For 12 crystals that contain magnesium the table gives density, formation energy and volume per atom. The numbers were calculated with SevenNet-0, run in SevenNet 0.13.0.

| crystal | structure | density (g/cm³) | formation energy (eV/atom) | volume per atom (Å³) |
|---|---|---|---|---|
| LiMg14Ga | Amm2 | 2.0 | -0.03 | 22.079 |
| Na2Mg2CO | R3m | 2.2 | -0.25 | 15.649 |
| Mg2PBr | P-6m2 | 2.7 | -0.79 | 24.718 |
| Mg2FeH6 | Fm-3m | 2.8 | -0.34 | 7.285 |
| Mg2ZnS3 | P-3m1 | 3.3 | -1.11 | 17.425 |
| Mg4ZnO5 | Immm | 4.1 | -2.46 | 9.743 |
| MgScGaO4 | R3m | 4.2 | -2.73 | 11.592 |
| Mg6HgSn | P4/mmm | 4.4 | -0.13 | 22.079 |
| Mg3CdSiSnO8 | R3m | 4.8 | -2.22 | 11.437 |
| MgCdCu2O4 | P3m1 | 5.4 | -1.10 | 12.611 |
| MgSnO2 | R-3m | 5.9 | -1.62 | 12.239 |
| MgSn3 | Cmmm | 6.0 | -0.03 | 26.177 |

- A larger volume per atom usually comes with a higher formation energy here, with some exceptions.
- Compare MgSnO2 and Mg2FeH6. The volume per atom of MgSnO2 is larger (12.239 Å³ against 7.285 Å³), but its formation energy is lower (-1.62 eV/atom against -0.34 eV/atom).
- Averaged over the 6 crystals that contain oxygen, the formation energy is -1.73 eV/atom, against -0.41 eV/atom for the rest.